Below are net spin moments per atom of 10 crystals of three elements, calculated with HSE06 using VASP 6.6.1. The crystal structures were relaxed beforehand with PBEsol. The column of mean atomic mass is taken from the formulas alone.

```json
[
  {"crystal": "LiVS2", "structure": "C2/m", "mean atomic mass (u)": 30.50, "net moment per atom (μB)": 0.000},
  {"crystal": "MnCd2O4", "structure": "I4/mmm", "mean atomic mass (u)": 49.11, "net moment per atom (μB)": 0.000},
  {"crystal": "MnAlPd2", "structure": "I4/mmm", "mean atomic mass (u)": 73.69, "net moment per atom (μB)": 0.000},
  {"crystal": "Cs2IrCl6", "structure": "Fm-3m", "mean atomic mass (u)": 74.53, "net moment per atom (μB)": 0.111},
  {"crystal": "MoSnO4", "structure": "I4_1md", "mean atomic mass (u)": 46.44, "net moment per atom (μB)": 0.333},
  {"crystal": "GaFe3O6", "structure": "R3", "mean atomic mass (u)": 33.33, "net moment per atom (μB)": 0.500},
  {"crystal": "CsNdTe2", "structure": "R-3m", "mean atomic mass (u)": 133.09, "net moment per atom (μB)": 0.745},
  {"crystal": "CrAgTe2", "structure": "P-3m1", "mean atomic mass (u)": 103.77, "net moment per atom (μB)": 0.750},
  {"crystal": "KGdTe2", "structure": "R-3m", "mean atomic mass (u)": 112.89, "net moment per atom (μB)": 1.750},
  {"crystal": "Dy2CF2", "structure": "P-3m1", "mean atomic mass (u)": 75.00, "net moment per atom (μB)": 2.000}
]
```

For the 3 entries that contain tellurium, the mean net spin moment per atom comes to 1.082 μB, while the rest come to 0.421 μB. Crystals with a larger net spin moment per atom mostly have a higher mean atomic mass as well. Compare GaFe3O6 with MnAlPd2. GaFe3O6 has the larger net spin moment per atom, 0.500 μB against 0.000 μB, and still its mean atomic mass of 33.33 u is lower than the 73.69 u of MnAlPd2. The tendency also fails for Dy2CF2 and CsNdTe2. Although Dy2CF2 has the larger net spin moment per atom of the two (2.000 μB versus 0.745 μB), its mean atomic mass is lower: 75.00 u against 133.09 u.